For 12 crystals of space group C2/c that contain oxygen, the formation energy, minimum direct gap and effective electron mass were computed at the r2SCAN level with VASP. The table gives the results. The mean atomic mass listed here is derived from the formula rather than calculated.

| crystal | mean atomic mass (u) | formation energy (eV/atom) | minimum direct gap (eV) | electron mass (mₑ) |
|---|---|---|---|---|
| NaCdBO3 | 32.37 | −2.015 | 2.703 | 0.44 |
| TaPO5 | 41.70 | −2.836 | 4.140 | 0.87 |
| NaMgBO3 | 17.68 | −2.664 | 4.656 | 0.47 |
| GaCuW2O8 | 52.41 | −2.038 | 1.000 | 1.82 |
| NaCaBO3 | 20.31 | −2.760 | 3.942 | 0.53 |
| Ag2PbO2 | 90.99 | −0.666 | 1.873 | 0.53 |
| Al2Ge2O7 | 28.29 | −2.521 | 4.357 | 0.40 |
| Cu2PbO2 | 73.26 | −0.820 | 1.010 | 0.41 |
| NaMgGaO3 | 27.50 | −2.127 | 3.045 | 0.35 |
| NaZnBO3 | 24.53 | −2.125 | 3.756 | 0.46 |
| CdSi2SnO6 | 38.33 | −2.329 | 3.524 | 1.67 |
| MgZnGe2O6 | 33.09 | −2.082 | 3.278 | 0.33 |

Crystals with a higher formation energy mostly have a smaller minimum direct gap. Compare NaMgBO3 and TaPO5: the formation energy is −2.664 eV/atom for NaMgBO3 and −2.836 eV/atom for TaPO5, while the minimum direct gap is 4.656 eV and 4.140 eV. Against the tendency, the minimum direct gap of NaMgBO3 is larger.

Whether each of these crystals can actually be made is not settled by such calculations, and some are known only on paper.